The table below lists the volume per atom, formation energy and elastic constant C44 of 15 crystals that contain niobium, calculated at the PET-OMat-S level with UPET 0.3.1. Whether each of these crystals can actually be prepared is not shown by such calculations, and some of them are purely hypothetical.

<table>
<tr><th>crystal</th><th>volume per atom (Å³)</th><th>formation energy (eV/atom)</th><th>C44 (GPa)</th></tr>
<tr><td>Hf2Nb3N5 (R-3m)</td><td>11.306</td><td>-1.3006</td><td>164.62</td></tr>
<tr><td>Zr4Nb2C3N3 (P-3m1)</td><td>12.111</td><td>-1.2112</td><td>166.44</td></tr>
<tr><td>Li3NbS4 (P-43m)</td><td>28.198</td><td>-1.1534</td><td>3.35</td></tr>
<tr><td>ZrTa2Nb2N5 (R-3m)</td><td>11.164</td><td>-1.1039</td><td>154.32</td></tr>
<tr><td>TaNb2VN4 (R3m)</td><td>10.563</td><td>-0.9516</td><td>111.99</td></tr>
<tr><td>TiNbAl2Ru4 (P4/mmm)</td><td>14.490</td><td>-0.6951</td><td>95.42</td></tr>
<tr><td>TiTaNb2C2 (P3m1)</td><td>13.943</td><td>-0.5713</td><td>53.06</td></tr>
<tr><td>TaNb3C4 (R-3m)</td><td>11.380</td><td>-0.5533</td><td>194.87</td></tr>
<tr><td>Ti2TaNbRu4 (P4/mmm)</td><td>15.339</td><td>-0.4937</td><td>79.35</td></tr>
<tr><td>TaNbRu2 (P4mm)</td><td>16.164</td><td>-0.2535</td><td>63.19</td></tr>
<tr><td>Ta3Nb4Ru7 (P4mm)</td><td>16.176</td><td>-0.2399</td><td>62.24</td></tr>
<tr><td>Nb6CoRh (Pm-3)</td><td>16.932</td><td>-0.1583</td><td>64.20</td></tr>
<tr><td>Ta2Nb3 (R-3m)</td><td>18.293</td><td>-0.0015</td><td>29.93</td></tr>
<tr><td>LuNbMo4 (F-43m)</td><td>18.151</td><td>0.0255</td><td>55.03</td></tr>
<tr><td>NbCu (R-3m)</td><td>15.640</td><td>0.2593</td><td>41.81</td></tr>
</table>

The highest elastic constant C44 belongs to TaNb3C4 (194.87 GPa) and the lowest to Li3NbS4 (3.35 GPa). Crystals whose volume per atom is larger mostly show a lower elastic constant C44. Compare Nb6CoRh with TiTaNb2C2: volume per atom 16.932 Å³ against 13.943 Å³, elastic constant C44 64.20 GPa against 53.06 GPa. Here the larger volume per atom comes with a higher elastic constant C44, contrary to the tendency.